## Data for sheets that contain tin: layer spacing, electron affinity and minimum direct gap

Listed below are 9 sheets that contain tin with their layer spacing, electron affinity and minimum direct gap. All values were computed with r2SCAN+D3(BJ) using the unnamed plane-wave code.

| crystal | layer spacing (Å) | electron affinity (eV) | minimum direct gap (eV) |
|---|---|---|---|
| SnF4 | 3.8852 | 6.588 | 4.800 |
| FeSn2C6N6 | 5.3553 | 1.536 | 4.073 |
| SnS2 | 5.9709 | 5.226 | 2.079 |
| GeSnS4 | 5.5644 | 4.508 | 1.890 |
| HfSn3S8 | 5.9614 | 5.811 | 1.353 |
| Sn3Se4S2 | 6.1817 | 5.228 | 1.330 |
| ZrSnS4 | 5.9260 | 6.347 | 1.246 |
| MgSn2O3 | 4.8694 | 3.645 | 0.843 |
| Nb2Sn3S10 | 5.8219 | 5.707 | 0.339 |

The layer spacing ranges from 3.8852 Å for SnF4 to 6.1817 Å for Sn3Se4S2. The data show no systematic dependence of minimum direct gap on layer spacing. Within the table, the 6 crystals that contain sulfur show a mean layer spacing of 5.9044 Å, compared with 4.7033 Å for those that do not.